The table lists volume per atom, longitudinal speed of sound and Debye temperature for 6 crystals of space group P6_3mc. All values were calculated at the PET-MAD-S 1.6+D3(BJ) level with UPET.

| crystal | volume per atom (Å³) | longitudinal speed of sound (km/s) | elastic Debye temperature (K) |
|---|---|---|---|
| CaAlBiO | 22.0 | 4.275 | 290 |
| CaAlSbO | 21.0 | 5.252 | 363 |
| CaAlAsO | 18.2 | 6.234 | 458 |
| CaAlPO | 17.2 | 7.442 | 548 |
| GeC | 11.8 | 8.050 | 726 |
| Al3GaPN3 | 12.6 | 8.816 | 701 |

Of all entries, GeC has the highest Debye temperature, 726 K. CaAlBiO has the lowest one, 290 K. The Debye temperature and the volume per atom put the crystals in opposite orders, without exception. One element moves down its group in CaAlPO 548 K, CaAlAsO 458 K, CaAlSbO 363 K, CaAlBiO 290 K. Each step lowers the Debye temperature.